Minimum optical phonon frequency, formation energy, density and volume per atom of crystals of space group Amm2 that contain oxygen

Calculated values only: minimum optical phonon frequency, formation energy, density and volume per atom of 9 crystals of space group Amm2 that contain oxygen, obtained with MACE 0.3.16 at the MACE-MPA-0 level.

| crystal | min. optical phonon at Γ (cm⁻¹) | formation energy (eV/atom) | density (g/cm³) | volume per atom (Å³) |
|---|---|---|---|---|
| ZnCdSi4O10 | 75.73 | −2.31 | 4.5 | 10.418 |
| ZnCdGe4O10 | 75.31 | −1.61 | 5.5 | 11.808 |
| TiSnPb2O6 | −69.64 | −1.99 | 8.2 | 13.756 |
| ZnCdSn4O10 | 67.23 | −1.65 | 6.0 | 14.099 |
| Zr2TiPb3O9 | −84.93 | −2.54 | 7.6 | 14.507 |
| Ba2CaHf3O9 | −122.01 | −3.49 | 7.6 | 14.562 |
| InAs3Se2O4 | −132.48 | −0.76 | 6.0 | 15.416 |
| TaGe2BiO6 | 58.93 | −1.82 | 6.5 | 16.041 |
| NbSn2BiO6 | 49.55 | −1.79 | 6.0 | 17.482 |

Between ZnCdSi4O10 (4.5 g/cm³) and TiSnPb2O6 (8.2 g/cm³) lies the whole spread of density in this table. A higher minimum optical phonon frequency tends to come with a lower density in this set. Not every pair fits. TiSnPb2O6 has −69.64 cm⁻¹ for the minimum optical phonon frequency and InAs3Se2O4 has −132.48 cm⁻¹, but the density of TiSnPb2O6 (8.2 g/cm³) is higher than that of InAs3Se2O4 (6.0 g/cm³). Splitting the table, the 3 crystals that contain cadmium give a mean density of 5.3 g/cm³, and the remaining ones 7.0 g/cm³. Each step down the group increases the density, as the series shows: ZnCdSi4O10 4.5 g/cm³, ZnCdGe4O10 5.5 g/cm³, ZnCdSn4O10 6.0 g/cm³.

For the phonon table: imaginary frequencies are given as negative numbers. If one is present, this form of the structure is not stable.